## Debye temperature, volume per atom and Young's modulus of crystals that contain yttrium

For 12 crystals that contain yttrium, Debye temperature, volume per atom and Young's modulus were calculated with SevenNet-0 using SevenNet. The results are tabulated below.

| crystal | structure | elastic Debye temperature (K) | volume per atom (Å³) | Young's modulus (GPa) |
|---|---|---|---|---|
| Y2CoSn8 | P4/mmm | 130 | 24.50 | 26.0 |
| Y2TaP3O | Immm | 315 | 20.26 | 97.3 |
| YFeNi2Pt2 | Amm2 | 270 | 15.89 | 127.5 |
| YHfNi4 | F-43m | 272 | 14.48 | 103.2 |
| La3Y3TaNbO14 | P1 | 439 | 14.41 | 161.5 |
| La2YAlO6 | C2/m | 390 | 13.41 | 126.0 |
| Y3AlO6 | R3 | 511 | 13.06 | 168.7 |
| YSc2In2N5 | Cm | 513 | 12.80 | 208.2 |
| YSc2AlO6 | P-6m2 | 522 | 12.55 | 141.3 |
| YSc4N5 | Immm | 683 | 12.20 | 264.4 |
| Y4Ti3NiO12 | P-1 | 486 | 11.66 | 155.9 |
| YTi2AgO6 | Pmn2_1 | 439 | 11.55 | 132.2 |

A higher Young's modulus generally goes with a higher Debye temperature in this set. One exception is YFeNi2Pt2 compared with Y2TaP3O: its Young's modulus is higher (127.5 GPa against 97.3 GPa), but its Debye temperature is lower (270 K against 315 K). The mean Young's modulus is 204.6 GPa for the 3 crystals that contain scandium and 122.0 GPa for the remainder. The Young's modulus is highest for YSc4N5, at 264.4 GPa, and lowest for Y2CoSn8, at 26.0 GPa.